# Calculated product of resistivity and mean free path and density of crystals of space group P3m1

For 8 crystals of space group P3m1 I computed the product of resistivity and mean free path and density with PBE in VASP. The table gives the results.

\begin{tabular}{lrr}
\hline
crystal & resistivity × mean free path (×10⁻¹⁶ Ω m²) & density (g/cm³) \\
\hline
ZrWC & 44.81 & 10.955 \\
WSi2C3 & 23.54 & 6.757 \\
Ga3CoCu & 15.88 & 7.549 \\
AlNi & 12.49 & 5.521 \\
InAg2Au & 12.31 & 11.263 \\
Hf2VCN2 & 12.25 & 11.287 \\
NiPtGe & 11.67 & 12.328 \\
CoCuAgIr & 8.16 & 12.504 \\
\hline
\end{tabular}

Crystals with a higher density mostly have a smaller product of resistivity and mean free path. An exception to this tendency: ZrWC has a density of 10.955 g/cm³, above the 5.521 g/cm³ of AlNi, but its product of resistivity and mean free path (44.81 ×10⁻¹⁶ Ω m²) is larger than that of AlNi (12.49 ×10⁻¹⁶ Ω m²).